This table gives calculated shear modulus and mean nearest-neighbour distance for 8 crystals of space group Cmcm. The calculations used MACE-MPA-0 and were run in MACE 0.3.16.

\begin{tabular}{lrr}
\hline
crystal & shear modulus (GPa) & mean nearest-neighbour distance (Å) \\
\hline
BaZr2PbO6 & 70.6 & 2.238 \\
CsYHgS3 & 16.1 & 2.753 \\
Al3SbAs2 & 29.0 & 2.643 \\
ZrHfAl6 & 81.9 & 2.814 \\
V3Mo & 40.3 & 2.594 \\
CdAgAsO4 & 25.0 & 1.888 \\
Ti2NbN3 & 130.4 & 2.109 \\
CdSn2O5 & 35.1 & 2.071 \\
\hline
\end{tabular}

Values of the shear modulus extend from 130.4 GPa in the case of Ti2NbN3 to 16.1 GPa in the case of CsYHgS3. Within this set, the shear modulus does not follow the mean nearest-neighbour distance in any recognizable way. Such calculations leave open whether all the crystals listed can be made, and some exist only as theoretical structures.